Table of ionisation energy and maximum atomic spin moment for films that contain manganese

For 7 films that contain manganese, ionisation energy and maximum atomic spin moment were calculated with PBEsol using GPAW 26.7.0 and are tabulated below.

| crystal | crystal structure | film | ionisation energy (eV) | max. spin moment of an atom (μB) |
|---|---|---|---|---|
| VMnSi2(100) | P2_1 | 4.6 Å | 4.63 | 0.000 |
| MnO2(001) | Pnma | 4.6 Å | 6.47 | 2.801 |
| YMnO3(100) | Pnma | 5.6 Å | 4.95 | 3.409 |
| MnCd2S3(010) | Imm2 | 12.1 Å | 5.03 | 4.087 |
| MnZnS2(11-20) | P3m1 | 5.8 Å | 4.99 | 4.165 |
| MnCdTeSe(11-20) | R3m | 4.4 Å | 4.68 | 4.179 |
| Sr3Mn2O5(001) | – | 13 Å, Mn at the surface | 4.99 | 4.357 |

Of all entries, Sr3Mn2O5(001) has the largest maximum atomic spin moment and VMnSi2(100) the smallest maximum atomic spin moment, at 4.357 μB and 0.000 μB. No clear link between maximum atomic spin moment and ionisation energy appears in these data.